The change in volume per atom and distance to the site's neighbours shown here for 10 hafnium-doped crystals that contain carbon come from PBEsol calculations run in GPAW.

```
crystal     crystal structure                                                              defect  change in volume (%)  mean distance to neighbours (Å)
ZrTaC2                   R-3m                                          Hf-doped, cell of 28 atoms                  0.84                            2.277
ZrSiC2                 P6_3mc  Hf-doped, +1% biaxial strain in the (0001) plane, cell of 32 atoms                 -0.09                            2.135
Ti3NbAl2C2               P3m1                                          Hf-doped, cell of 32 atoms                  1.00                            2.234
ZrTiC2                   R-3m                                          Hf-doped, cell of 28 atoms                  1.62                            2.258
Ti2CS                P6_3/mmc                                          Hf-doped, cell of 32 atoms                  1.44                            2.221
TiNbAlC                 P-3m1                                          Hf-doped, cell of 32 atoms                  0.85                            2.218
WC                    WC type                                          Hf-doped, cell of 36 atoms                  1.13                            2.265
Zr2SeC                   R-3m                                          Hf-doped, cell of 28 atoms                 -0.15                            2.288
TaNbVC3                  P3m1                                          Hf-doped, cell of 24 atoms                  1.01                            2.244
TiC                 rock salt                                          Hf-doped, cell of 32 atoms                  1.65                            2.211
```

The largest change in volume per atom in the table belongs to Hf-doped TiC (1.65 %), the smallest to Hf-doped Zr2SeC (-0.15 %). Across the table, knowing the change in volume per atom of a crystal says little about its distance to the site's neighbours. The 5 crystals that contain titanium have a mean change in volume per atom of 1.31 %, the others one of 0.55 %.